# Table of change in volume per atom, distance to the site's neighbours and substitution energy for sulfur-doped crystals that contain nitrogen

For 13 sulfur-doped crystals that contain nitrogen, the change in volume per atom, distance to the site's neighbours and substitution energy were calculated with MACE-MPA-0 using MACE. The results are given in the table below.

| crystal | crystal structure | defect | change in volume (%) | mean distance to neighbours (Å) | substitution energy (eV) |
|---|---|---|---|---|---|
| Ga2PN | Cm | S-doped, cell of 32 atoms | 0.175 | 2.430 | -0.550 |
| Hf3Ge3N8 | R3 | S-doped, cell of 28 atoms | 4.319 | 2.454 | -0.475 |
| YSc2N3 | Immm | S-doped, cell of 30 atoms | 2.559 | 2.511 | 0.228 |
| Sc2InN3 | P-3m1 | S-doped, cell of 24 atoms | 4.120 | 2.450 | 0.833 |
| Zr2N | P4_2/mnm | S-doped, cell of 24 atoms | 3.699 | 2.455 | 1.485 |
| Ta4N5 | I4/m | S-doped, cell of 36 atoms | 1.719 | 2.424 | 1.490 |
| Ta2NbN3 | P-6m2 | S-doped, cell of 24 atoms | 3.407 | 2.356 | 2.305 |
| Ge2SiN4 | Pm | S-doped, cell of 28 atoms | 3.398 | 2.130 | 2.328 |
| Hf4CN3 | Pm-3m | S-doped, cell of 32 atoms | 2.491 | 2.419 | 2.353 |
| HfN | rock salt | S-doped, cell of 32 atoms | 2.481 | 2.419 | 2.472 |
| HfTaNb2N4 | P3m1 | S-doped, cell of 32 atoms | 2.700 | 2.374 | 2.846 |
| Si5GeN8 | I-4 | S-doped, cell of 28 atoms | 4.625 | 2.137 | 3.008 |
| BN | wurtzite | S-doped, cell of 36 atoms | 5.463 | 1.803 | 6.296 |

The distance to the site's neighbours ranged from 1.803 Å for S-doped BN to 2.511 Å for S-doped YSc2N3. Crystals with a larger distance to the site's neighbours generally had a lower substitution energy, although the trend was not strict. The trend was broken by S-doped Zr2N and S-doped Ga2PN: although the distance to the site's neighbours was larger for S-doped Zr2N (2.455 Å) than for S-doped Ga2PN (2.430 Å), the substitution energy of S-doped Zr2N was higher, at 1.485 eV against -0.550 eV. S-doped HfTaNb2N4 and S-doped Ge2SiN4 also ran counter to the tendency, in that S-doped HfTaNb2N4 had a larger distance to the site's neighbours than S-doped Ge2SiN4 (2.374 Å and 2.130 Å, respectively) but a substitution energy that was higher (2.846 eV compared with 2.328 eV). Although the distance to the site's neighbours of S-doped Ga2PN (2.430 Å) was close to that of S-doped HfN (2.419 Å), the substitution energy differed markedly, at -0.550 eV against 2.472 eV.

Only neutral defects were considered, with energies referenced to exchange of atoms with the pure elements.